### Crystals of three elements: densities of states near the Fermi level

This page collects calculated densities of states near the Fermi level for 18 crystals of three elements. The calculations used PBEsol as implemented in FLEUR MaX-R8.1. Structures come from an earlier relaxation with r2SCAN. The mean atomic mass is not a calculated result. It follows from the formula.

| crystal | DOS within 0.2 eV of the Fermi level (states/eV per atom) | mean atomic mass (u) |
|---|---|---|
| HfTi5Sn4 (P4/m) | 0.95 | 89.27 |
| TiCoGe (P-62m) | 0.90 | 59.81 |
| LaNi2Si2 (I4/mmm) | 0.81 | 62.49 |
| CdCoO2 (P4/nmm) | 0.76 | 50.84 |
| LaNi3B2 (P6/mmm) | 0.74 | 56.10 |
| WMoGe2 (P2_1) | 0.67 | 106.26 |
| Ni4GeSn (P-6m2) | 0.62 | 71.02 |
| NbAlC (P4/nmm) | 0.47 | 43.97 |
| LuYTl6 (P4/mmm) | 0.47 | 186.27 |
| Lu2AlSi2 (Immm) | 0.46 | 86.62 |
| TaNb3N4 (R-3m) | 0.46 | 64.46 |
| LaTiO3 (cubic perovskite) | 0.41 | 46.95 |
| Mg2Cd3Ag3 (P-6m2) | 0.31 | 88.68 |
| Ag5PdSn2 (Pmm2) | 0.29 | 110.40 |
| SrPbO3 (cubic perovskite) | 0.26 | 68.56 |
| Al3Pd4Pb (R3) | 0.21 | 89.23 |
| YAgSi (P-62m) | 0.16 | 74.95 |
| ZnCdO2 (P4/mmm) | 0.12 | 52.45 |

The density of states near the Fermi level is highest for HfTi5Sn4 and lowest for ZnCdO2, with values of 0.95 states/eV per atom and 0.12 states/eV per atom. No clear trend connects the mean atomic mass with the density of states near the Fermi level here. Similar mean atomic masses do not imply similar densities of states near the Fermi level: HfTi5Sn4 and Mg2Cd3Ag3 have mean atomic masses of 89.27 u and 88.68 u but densities of states near the Fermi level of 0.95 states/eV per atom and 0.31 states/eV per atom.